**Crystals of space group Pmm2 that contain oxygen: calculated formation energy and volume per atom**

Using SevenNet, we computed the formation energy and volume per atom of 8 crystals of space group Pmm2 that contain oxygen at the SevenNet-l3i5 level. The results are listed in the table. The column for the mean atomic mass contains values derived from the chemical formulae, not from the calculations.

| crystal | formation energy (eV/atom) | mean atomic mass (u) | volume per atom (Å³) |
|---|---|---|---|
| Ba2HfTiO6 | -3.2308 | 59.70 | 14.17 |
| Ba2ZrTiO6 | -3.1547 | 50.97 | 14.48 |
| KLaZr2O6 | -3.1449 | 45.64 | 14.77 |
| KScTi2O6 | -2.9642 | 27.58 | 12.88 |
| ZrHf2SiO8 | -2.9524 | 50.36 | 10.83 |
| CaZr2PbO6 | -2.7800 | 52.57 | 15.01 |
| BaTi2PbO6 | -2.6972 | 53.63 | 13.27 |
| CaSn2PbO6 | -1.7315 | 58.07 | 14.03 |

The volume per atom and the formation energy vary largely independently of one another in the present data. Of all entries, the volume per atom is largest for CaZr2PbO6, at 15.01 Å³, and smallest for ZrHf2SiO8, at 10.83 Å³.